**Calculated shear modulus and Poisson's ratio of crystals of space group Cm that contain tellurium**

Listed in the table are the shear modulus and Poisson's ratio of 12 crystals of space group Cm that contain tellurium, computed with PET-MAD-S 1.6 using the UPET code.

```
crystal	shear modulus (GPa)	Poisson's ratio
ZnCd2Te3	15.7	0.328
Sc2Sn2Te5	23.2	0.237
Pb6Te3Se2S	21.8	0.281
ZnHg2Te2S	17.0	0.337
Hg4TeS3	12.6	0.378
Mg6Te5Se	13.9	0.334
Zn3Cd5Te8	16.2	0.325
Hg4TeSe3	10.0	0.392
Zn4TeS3	30.2	0.300
Sn8Pb2Te5Se5	18.5	0.256
Cd4TeS3	14.5	0.373
Ge4Te3Se	22.6	0.205
```

Zn4TeS3 stands out with the highest shear modulus in the table (30.2 GPa), while the lowest shear modulus belongs to Hg4TeSe3 (10.0 GPa). Crystals with a higher Poisson's ratio tend to have a lower shear modulus, although the trend is not strict. One exception is worth pointing out: ZnHg2Te2S has a higher Poisson's ratio than ZnCd2Te3 (0.337 against 0.328), but its shear modulus is higher, 17.0 GPa compared with 15.7 GPa. Compare Zn4TeS3 30.2 GPa, Cd4TeS3 14.5 GPa, Hg4TeS3 12.6 GPa. These crystals differ in one element only, taken from successive periods of the same group, and each step down brings a fall in shear modulus. Taking the mean shear modulus of the 3 crystals that contain mercury gives 13.2 GPa, and the same mean for all the others gives 19.6 GPa.